Manganese-doped crystals: change in volume per atom, substitution energy and maximum atomic spin moment

Below are change in volume per atom, substitution energy and maximum atomic spin moment of 6 manganese-doped crystals, all computed with PBE in GPAW.

```json
[
  {"crystal": "MoSiGe", "crystal structure": "I4mm", "defect": "Mn-doped, cell of 27 atoms", "change in volume (%)": -1.01, "substitution energy (eV)": 1.0, "max. spin moment of an atom (μB)": 0.82},
  {"crystal": "VB2", "crystal structure": "P6/mmm", "defect": "Mn-doped, cell of 24 atoms", "change in volume (%)": -0.21, "substitution energy (eV)": 1.7, "max. spin moment of an atom (μB)": 1.84},
  {"crystal": "MgFeB4", "crystal structure": "P6/mmm", "defect": "Mn-doped, cell of 24 atoms", "change in volume (%)": -2.88, "substitution energy (eV)": 0.0, "max. spin moment of an atom (μB)": 2.29},
  {"crystal": "Mo", "crystal structure": "bcc", "defect": "Mn-doped, cell of 32 atoms", "change in volume (%)": -0.58, "substitution energy (eV)": 0.4, "max. spin moment of an atom (μB)": 2.49},
  {"crystal": "SiGe", "crystal structure": "P-6m2", "defect": "Mn-doped, cell of 36 atoms", "change in volume (%)": 0.37, "substitution energy (eV)": 1.8, "max. spin moment of an atom (μB)": 3.12},
  {"crystal": "Cd3SeS2", "crystal structure": "P3m1", "defect": "Mn-doped, cell of 36 atoms", "change in volume (%)": -0.93, "substitution energy (eV)": 0.4, "max. spin moment of an atom (μB)": 4.13}
]
```

A higher substitution energy tends to go with a larger change in volume per atom. Compare Mn-doped MoSiGe with Mn-doped Mo. With 1.0 eV, Mn-doped MoSiGe has the higher substitution energy (against 0.4 eV), yet its change in volume per atom of -1.01 % is smaller than the -0.58 % of Mn-doped Mo. Of all entries, Mn-doped SiGe has the highest substitution energy (1.8 eV) and Mn-doped MgFeB4 the lowest (0.0 eV).

All defects are neutral, with energies referring to atoms exchanged with the pure elements.